The table lists the mean nearest-neighbour distance, energy above the bulk and band gap of 8 sheets that contain selenium, as calculated with PBE+D3(BJ) in VASP.

| crystal | form | mean nearest-neighbour distance (Å) | energy above the bulk (J/m²) | band gap (eV) |
|---|---|---|---|---|
| ZrSnTe2Se2 | 2 layers | 2.780 | 0.390 | 0.00 |
| ZrTiSn2Se8 | single layer | 2.646 | 0.404 | 0.00 |
| ScBi2SbTe4Se2 | 2 layers | 2.892 | 0.409 | 0.74 |
| ZrHfTeSe3 | single layer | 2.700 | 0.443 | 0.00 |
| Hf4Te4SeS3 | 2 layers | 2.659 | 0.454 | 0.00 |
| ZrHfTiSe6 | 2 layers | 2.611 | 0.493 | 0.00 |
| Fe4Te3Se | single layer | 2.471 | 0.570 | 0.00 |
| TiMo3Se2S6 | 2 layers | 2.419 | 0.620 | 0.00 |

Crystals with a larger mean nearest-neighbour distance tend to have a lower energy above the bulk. This does not hold for every pair. ZrHfTeSe3 has a larger mean nearest-neighbour distance than ZrTiSn2Se8 (2.700 Å against 2.646 Å), but a higher energy above the bulk (0.443 J/m² against 0.404 J/m²). The mean energy above the bulk is 0.432 J/m² for the 4 crystals that contain zirconium and 0.513 J/m² for all others. The highest energy above the bulk in the table is found for TiMo3Se2S6 (0.620 J/m²), the lowest for ZrSnTe2Se2 (0.390 J/m²).